Calculated minimum optical phonon frequency, maximum zone-centre phonon frequency without LO shift, volume per atom and minimum direct gap of crystals of space group R-3m

This table lists the minimum optical phonon frequency, maximum zone-centre phonon frequency without LO shift, volume per atom and minimum direct gap of 12 crystals of space group R-3m. All values were calculated with PBEsol in VASP 6.6.1.

| crystal | min. optical phonon at Γ (cm⁻¹) | max. phonon at Γ, no LO shift (cm⁻¹) | volume per atom (Å³) | minimum direct gap (eV) |
|---|---|---|---|---|
| CdPb3Te4 | 40.3 | 119 | 31.700 | 0.67 |
| YIn3N4 | 83.7 | 569 | 12.986 | 0.83 |
| HfGe5N8 | 80.6 | 838 | 10.569 | 0.98 |
| AgAu3O2 | 60.5 | 565 | 17.213 | 1.07 |
| Sr2AsBr | 66.9 | 158 | 32.058 | 1.31 |
| MgGeO2 | -96.4 | 487 | 11.241 | 1.37 |
| CsYTe2 | 53.4 | 176 | 37.886 | 1.85 |
| Si5GeN8 | 219.6 | 927 | 8.609 | 2.33 |
| Li7AgO4 | -108.4 | 825 | 12.517 | 2.67 |
| BaPbF6 | -56.3 | 512 | 15.832 | 2.97 |
| KLaO2 | 88.7 | 413 | 18.206 | 3.75 |
| RbNaF2 | 104.9 | 277 | 16.876 | 5.70 |

The volume per atom ranges from 8.609 Å³ for Si5GeN8 to 37.886 Å³ for CsYTe2. The volume per atom and the maximum zone-centre phonon frequency without LO shift mostly move in opposite directions: a larger volume per atom usually comes with a lower maximum zone-centre phonon frequency without LO shift. YIn3N4 and MgGeO2 are an example where the tendency fails: the volume per atom of YIn3N4 is larger (12.986 Å³ against 11.241 Å³), and still its maximum zone-centre phonon frequency without LO shift, 569 cm⁻¹, is higher than the 487 cm⁻¹ found for MgGeO2. The 3 crystals that contain germanium have a mean volume per atom of 10.140 Å³. The others have a mean of 21.697 Å³. In the phonon table, a negative frequency stands for an imaginary one. If you see such a value, the structure is not stable in the form given here.